The table below lists maximum atomic spin moment and density of states near the Fermi level for 6 aluminium-doped crystals. All values are calculated, using r2SCAN in VASP. The structures were relaxed with PBEsol before these calculations.

| crystal | crystal structure | defect | max. spin moment of an atom (μB) | DOS within 0.4 eV of the Fermi level (states/eV per atom) |
|---|---|---|---|---|
| BaCu3O4 | Cmmm | Al-doped, cell of 32 atoms | 0.520 | 0.16 |
| VO2 | P4_2/mnm | Al-doped, cell of 24 atoms | 1.137 | 0.43 |
| FeCo | CsCl type | Al-doped, cell of 32 atoms | 2.972 | 0.51 |
| Fe5SiB2 | I4/mcm | Al-doped, cell of 32 atoms | 2.469 | 0.55 |
| SrMn2As2 | P-3m1 | Al-doped, cell of 30 atoms | 3.784 | 0.72 |
| Fe | bcc | Al-doped, cell of 32 atoms | 2.597 | 0.73 |

Crystals with a higher density of states near the Fermi level mostly have a larger maximum atomic spin moment as well. It's a tendency, not a rule. Al-doped Fe5SiB2 and Al-doped FeCo go against this. Al-doped Fe5SiB2 has the higher density of states near the Fermi level of the two (0.55 states/eV per atom against 0.51 states/eV per atom), but its maximum atomic spin moment is smaller: 2.469 μB against 2.972 μB. Of all these crystals, Al-doped Fe has the highest density of states near the Fermi level and Al-doped BaCu3O4 the lowest. The values are 0.73 states/eV per atom and 0.16 states/eV per atom.